Record of surface energy, ionisation energy and mean nearest-neighbour distance for films with (11-20) faces that contain tellurium

Below: surface energy, ionisation energy and mean nearest-neighbour distance for 11 films with (11-20) faces that contain tellurium, as calculated with PBE in VASP.

```
crystal,crystal structure,film,surface energy (J/m²),ionisation energy (eV),mean nearest-neighbour distance (Å)
TeO3(11-20),R-3c,7.6 Å,1.012,8.56,1.9025
MgTe(11-20),wurtzite,4.6 Å,0.258,5.97,2.7467
Cd2TeS(11-20),R3m,6.7 Å,0.226,5.54,2.5956
HgZnTe2(11-20),P3m1,9.0 Å,0.100,5.25,2.6838
La2ZnP2Te(11-20),P-6m2,4.6 Å,0.488,4.81,2.5529
Pb3TeSeS(11-20),P3m1,8.9 Å,0.225,4.77,2.8576
GeTe(11-20),R3m,16.9 Å,0.250,4.75,2.8058
MnCdTe2(11-20),R3m,9.2 Å,0.246,4.73,2.7313
SnPbTeSe(11-20),R3m,6.7 Å,0.342,4.47,2.8158
SrCaTeS(11-20),R3m,8.8 Å,0.599,4.39,2.8642
TlSbTe2(11-20),R-3m,11.2 Å,0.301,4.30,3.0905
```

The ionisation energy was highest for TeO3(11-20) (8.56 eV) and lowest for TlSbTe2(11-20) (4.30 eV). In most cases, a crystal with a higher ionisation energy showed a smaller mean nearest-neighbour distance.

One case ran the other way: MgTe(11-20), with the higher ionisation energy (5.97 eV against 4.81 eV for La2ZnP2Te(11-20)), had a mean nearest-neighbour distance of 2.7467 Å, larger than the 2.5529 Å of La2ZnP2Te(11-20). Another exception was found for Pb3TeSeS(11-20) and MnCdTe2(11-20). Pb3TeSeS(11-20) showed a higher ionisation energy than MnCdTe2(11-20), 4.77 eV against 4.73 eV, while its mean nearest-neighbour distance was larger, 2.8576 Å against 2.7313 Å.